# Computed work function and density of states near the Fermi level for a set of films with (11-20) faces

This table shows the work function and density of states near the Fermi level of 15 films with (11-20) faces. None of the values is measured: all were calculated in Quantum ESPRESSO with LDA. The crystal structures were relaxed beforehand with PBEsol, a different method from the one used for these values.

```
crystal,crystal structure,film,work function (eV),DOS within 0.2 eV of the Fermi level (states/eV per atom)
Al3W2B10(11-20),–,"8 Å, W at the surface",5.53,0.24
AuPd(11-20),–,"8 Å, Au at the surface",5.50,0.94
Ni2AsP(11-20),P-6m2,7.0 Å,5.23,0.43
CuAu2Pd3(11-20),–,"8 Å, Cu at the surface",5.13,0.88
IrRu(11-20),WC type,8.1 Å,5.11,1.53
Al3NiCu(11-20),P3m1,4.1 Å,4.84,0.47
Si3C(11-20),P3m1,10.1 Å,4.81,0.17
Zr5Be3Ga2B5(11-20),–,"8 Å, Ga at the surface",4.69,0.50
TaN(11-20),WC type,10.2 Å,4.67,0.43
TaC(11-20),–,"11 Å, C at the surface",4.35,0.60
NbVN2(11-20),P-6m2,8.6 Å,4.25,0.59
CaSi2(11-20),CdI2 type,7.7 Å,4.07,0.38
ZrMoN2(11-20),P-6m2,8.8 Å,4.06,0.50
ZrBeB(11-20),–,"8 Å, Be at the surface",4.03,0.49
ScB2(11-20),P6/mmm,10.9 Å,3.94,0.39
```

The density of states near the Fermi level of IrRu(11-20), 1.53 states/eV per atom, is the highest in the table, while that of Si3C(11-20), 0.17 states/eV per atom, is the lowest. The work function and the density of states near the Fermi level seem to vary independently of each other in this table. CuAu2Pd3(11-20) and IrRu(11-20) have nearly the same work function (5.13 eV and 5.11 eV), but clearly different densities of states near the Fermi level: 0.88 states/eV per atom and 1.53 states/eV per atom.